## Calculated values of density, Fermi velocity and volume per atom for crystals that contain aluminium

The table lists 10 crystals that contain aluminium together with their density, Fermi velocity and volume per atom, calculated with LAK in VASP.

| crystal | structure | density (g/cm³) | mean Fermi velocity (×10⁵ m/s) | volume per atom (Å³) |
|---|---|---|---|---|
| TiAlMo | half-Heusler | 4.83 | 2.0 | 19.6 |
| VAl3 | I4/mmm | 3.75 | 2.3 | 14.6 |
| Ca2AlSb | Amm2 | 3.26 | 3.3 | 29.2 |
| TiAl3 | Cmmm | 3.32 | 5.1 | 16.1 |
| NbAl3 | Cmmm | 4.37 | 5.7 | 16.5 |
| Al2Pt | antifluorite | 7.96 | 10.4 | 17.3 |
| Al2Pd | antifluorite | 5.05 | 11.1 | 17.6 |
| AlCu2 | I4/mmm | 6.67 | 11.3 | 12.8 |
| Al2Au | antifluorite | 7.57 | 11.3 | 18.3 |
| Al2Pb | CdI2 type | 6.26 | 12.6 | 23.1 |

The volume per atom ranges from 12.8 Å³ for AlCu2 to 29.2 Å³ for Ca2AlSb. No systematic dependence of the density on the volume per atom can be discerned among the crystals listed. The density of a crystal equals its mean atomic mass divided by its volume per atom. With the mass in u and the volume in Å³, the quotient is multiplied by 1.6605 to give g/cm³. A similar volume per atom does not imply a similar density. For Al2Pt and Al2Pd the volume per atom is 17.3 Å³ and 17.6 Å³, while the density is 7.96 g/cm³ and 5.05 g/cm³.